The elastic constant C13, elastic constant C33 and volume per atom tabulated here were calculated for 19 crystals of space group P4mm. The calculations used MACE-MPA-0 and were run in MACE.

| crystal | C13 (GPa) | C33 (GPa) | volume per atom (Å³) |
|---|---|---|---|
| Mn2Cu2SbAs | 45 | 117.5 | 16.11 |
| Ba2TiPbO6 | 67 | 124.7 | 15.05 |
| RbKNb2O6 | 34 | 22.1 | 16.77 |
| TiFe2Pd | 127 | 196.2 | 13.71 |
| Ta4AsBr | 7 | 12.5 | 22.01 |
| TiAlCoRh | 143 | 281.1 | 13.38 |
| Mn5Co3NiPt | 153 | 235.9 | 12.72 |
| FeNi2Pt | 175 | 274.2 | 12.61 |
| Ag3Rh3Sb2 | 86 | 123.1 | 17.48 |
| Th2AsIO2 | 68 | 197.3 | 21.09 |
| YB5C | 33 | 312.9 | 9.63 |
| Hf3MoC2N2 | 157 | 484.3 | 11.73 |
| ZnCo3PdPt3 | 176 | 277.1 | 13.74 |
| CuPtRuMo9 | 223 | 242.3 | 15.28 |
| Mg2ZnCuO4 | 138 | 170.5 | 9.82 |
| TaAl3Ru2 | 134 | 257.0 | 14.64 |
| TiCdNiCu | 80 | 125.4 | 15.07 |
| Al3Ni2Cu | 118 | 226.6 | 12.58 |
| Fe2Co2Ni3Pt | 159 | 256.7 | 11.91 |

The volume per atom and the elastic constant C33 broadly move in opposite directions: entries whose volume per atom is larger mostly have an elastic constant C33 that is lower. An exception is ZnCo3PdPt3 compared with Mg2ZnCuO4: although the volume per atom of ZnCo3PdPt3 is larger (13.74 Å³ against 9.82 Å³), its elastic constant C33 is higher (277.1 GPa against 170.5 GPa). If the table is divided according to whether the crystals contain arsenic, the 3 that do have a mean volume per atom of 19.74 Å³ and the rest 13.51 Å³.